This table collects calculated formation energy, band gap and volume per atom for 8 crystals of space group R3c, obtained with PBEsol as implemented in the unnamed code. No calculation is needed for the mean atomic mass, which is determined by the formula.

| crystal | formation energy (eV/atom) | mean atomic mass (u) | band gap (eV) | volume per atom (Å³) |
|---|---|---|---|---|
| LiNbSe3 | -0.764 | 67.4 | 0.45 | 21.482 |
| LiNbO3 | -2.630 | 29.6 | 3.50 | 10.521 |
| ScCrO3 | -2.784 | 29.0 | 1.49 | 10.282 |
| Ag3AsO4 | -0.606 | 57.8 | 0.27 | 14.191 |
| CaHgI3 | -1.109 | 124.3 | 0.00 | 38.090 |
| MgZrO3 | -3.170 | 32.7 | 4.77 | 11.434 |
| LiNbS3 | -0.969 | 39.2 | 0.60 | 18.688 |
| Ag3SbO4 | -0.507 | 63.7 | 0.00 | 14.945 |

Where the volume per atom is larger, the mean atomic mass is in most cases higher too. This does not hold for LiNbS3 and Ag3AsO4. The volume per atom of LiNbS3 is larger (18.688 Å³ against 14.191 Å³), while its mean atomic mass is lower (39.2 u against 57.8 u). Of all entries, CaHgI3 has the largest volume per atom (38.090 Å³) and ScCrO3 the smallest (10.282 Å³).